Calculated lattice parameter b, minimum direct gap, formation energy and lattice parameter a of crystals of space group I2_12_12_1

We calculated the lattice parameter b, minimum direct gap, formation energy and lattice parameter a of 10 crystals of space group I2_12_12_1 with r2SCAN, using VASP 6.6.1, and the results are given below.

\begin{tabular}{lrrrr}
\hline
crystal & b (Å) & minimum direct gap (eV) & formation energy (eV/atom) & a (Å) \\
\hline
LaTiNO2 & 5.631 & 1.669 & -3.051 & 5.615 \\
ZnSnAsP & 5.763 & 0.756 & -0.262 & 5.738 \\
AlAgSeS & 5.953 & 2.161 & -0.828 & 5.757 \\
GaAgSeS & 5.981 & 1.221 & -0.585 & 5.758 \\
AlGaBiAs & 6.023 & 0.276 & -0.242 & 6.017 \\
InAgSeS & 6.089 & 0.620 & -0.554 & 5.926 \\
GaAgTeS & 6.279 & 1.061 & -0.454 & 5.864 \\
ScAgTeS & 6.283 & 1.720 & -1.032 & 6.024 \\
InAgTeS & 6.323 & 0.675 & -0.448 & 6.082 \\
CaSiAsP & 6.720 & 1.798 & -0.740 & 6.684 \\
\hline
\end{tabular}

Crystals with a larger minimum direct gap mostly had a lower formation energy. One exception was ZnSnAsP: its minimum direct gap was larger than that of InAgSeS (0.756 eV against 0.620 eV), yet its formation energy was higher (-0.262 eV/atom against -0.554 eV/atom). For minimum direct gap, the extremes were AlAgSeS at 2.161 eV and AlGaBiAs at 0.276 eV.